Calculated values: mean nearest-neighbour distance and effective electron mass of crystals that contain oxygen

The table lists mean nearest-neighbour distance and effective electron mass for 9 crystals that contain oxygen. All values were calculated with PBE+D3 in CP2K 2026.2.

| crystal | structure | mean nearest-neighbour distance (Å) | electron mass (mₑ) |
|---|---|---|---|
| LiNO3 | R-3c | 1.45 | 4.354 |
| SnCO4 | P2_1 | 1.60 | 0.464 |
| Ag2CO3 | P2_1/m | 1.61 | 0.736 |
| SnSiO4 | C2 | 1.77 | 0.647 |
| Al2O3 | R-3c | 1.87 | 0.380 |
| GaInO3 | Cm | 1.98 | 0.162 |
| LaGaO3 | Imma | 2.08 | 0.391 |
| Ca4SnPbO8 | P2/m | 2.22 | 0.405 |
| SnPbO2 | P4mm | 2.29 | 0.277 |

The effective electron mass is largest for LiNO3 (4.354 mₑ) and smallest for GaInO3 (0.162 mₑ). A larger mean nearest-neighbour distance goes with a smaller effective electron mass in most cases here. Ca4SnPbO8 and Al2O3 go against this. The mean nearest-neighbour distance of Ca4SnPbO8 is larger, 2.22 Å against 1.87 Å. Yet its effective electron mass is larger, 0.405 mₑ against 0.380 mₑ.